**Computed mean nearest-neighbour distance, longitudinal speed of sound and density in a set of crystals that contain indium**

Calculations with SevenNet-0 in SevenNet 0.13.0 gave the mean nearest-neighbour distance, longitudinal speed of sound and density of 9 crystals that contain indium, which are collected in the table.

| crystal | mean nearest-neighbour distance (Å) | longitudinal speed of sound (km/s) | density (g/cm³) |
|---|---|---|---|
| In2AsP (P3m1) | 2.60 | 4.05 | 5.0 |
| Al2In2SbAs3 (R3m) | 2.57 | 4.07 | 4.7 |
| Sc9InSn2B3 (P-3m1) | 2.52 | 4.76 | 4.3 |
| In2CuPSe2 (I-4m2) | 2.51 | 3.95 | 5.2 |
| La3In4BiO12 (Pm) | 2.23 | 5.17 | 7.3 |
| Sc2GaInO6 (P-6m2) | 2.06 | 7.01 | 5.0 |
| Al2Ga3InN6 (P3m1) | 1.95 | 7.35 | 5.3 |
| AlInO3 (R3c) | 1.95 | 6.72 | 6.0 |
| Al2InB3N6 (P3m1) | 1.67 | 8.22 | 4.4 |

In general, the mean nearest-neighbour distance is smaller where the longitudinal speed of sound is higher. Against the tendency, Al2In2SbAs3 shows a higher longitudinal speed of sound than In2CuPSe2 (4.07 km/s against 3.95 km/s) together with a larger mean nearest-neighbour distance (2.57 Å against 2.51 Å). Among these crystals the longitudinal speed of sound is highest for Al2InB3N6 (8.22 km/s) and lowest for In2CuPSe2 (3.95 km/s). For the 4 entries that contain aluminium, the mean longitudinal speed of sound comes to 6.59 km/s. The rest of the table averages 4.99 km/s.